Table: band gap, effective hole mass and volume per atom of crystals of four elements

The table lists 8 crystals of four elements together with their band gap, effective hole mass and volume per atom. All values were calculated with GFN1-xTB in tblite 0.8.0.

| crystal | band gap (eV) | hole mass (mₑ) | volume per atom (Å³) |
|---|---|---|---|
| NaLiAg6I8 (F-43m) | 2.86 | 0.73 | 35.7 |
| W2Mo2TeSe7 (Pm) | 0.88 | 0.78 | 19.4 |
| W2Mo2Se7S (Cm) | 1.17 | 0.67 | 19.1 |
| W2Mo2Se3S5 (Pm) | 1.38 | 1.00 | 18.0 |
| B4SbAsP2 (Pmm2) | 1.14 | 0.21 | 13.3 |
| AlB7P4N4 (Pmm2) | 0.37 | 2.04 | 12.7 |
| Si4GeSnC6 (Cm) | 1.73 | 0.89 | 11.7 |
| Si4GePbN8 (I-4) | 2.22 | 1.93 | 11.6 |

The effective hole mass does not follow the band gap in any obvious way. Neither one rises or falls with the other across the table.